The following values of the band gap, density and volume per atom refer to 13 crystals of four elements and were obtained from HSE06 calculations performed with the unnamed plane-wave code. No calculation enters the mean atomic mass, which is determined by the formula of each crystal.

```
crystal     structure  mean atomic mass (u)  band gap (eV)  density (g/cm³)  volume per atom (Å³)
Ta3Mo3C5N          P2                 75.40           0.00             11.8                  10.6
Ni2Pt2SiGe       P4mm                101.38           0.00             13.0                  13.0
HfZn3AlGa2       C2/m                 77.29           0.00              7.0                  18.2
Cu2ZnSnSe4      I-42m                 78.38           0.71              5.6                  23.4
Ga4GeSb2Te      I-42m                 90.33           0.78              5.4                  27.9
In2CuAgSe4        I-4                 89.62           0.85              5.6                  26.5
Cd2Sn2AsP3         C2                 78.76           0.92              5.0                  26.2
AlGa3As2P2        P-1                 55.99           1.07              4.2                  22.0
Ga2Cu2Te3S         C2                 85.17           1.44              5.6                  25.2
LaZnPO         P4/nmm                 62.82           1.48              5.7                  18.2
MgCd2HgSe4      I-42m                 95.70           1.55              5.6                  28.4
MgCdTeS            Cm                 74.09           2.07              4.3                  28.7
Ba2LaTaO6       Fm-3m                 69.05           4.99              7.0                  16.4
```

For most pairs of crystals in the table, the one with the larger volume per atom has the lower density. An exception is MgCd2HgSe4 compared with AlGa3As2P2: its volume per atom is larger, 28.4 Å³ against 22.0 Å³, yet its density, 5.6 g/cm³, is higher than the 4.2 g/cm³ of AlGa3As2P2. MgCd2HgSe4 takes up more volume per atom than AlGa3As2P2 and is nevertheless denser. The explanation lies in the heavier atoms of MgCd2HgSe4, with a mean atomic mass of 95.70 u compared with 55.99 u.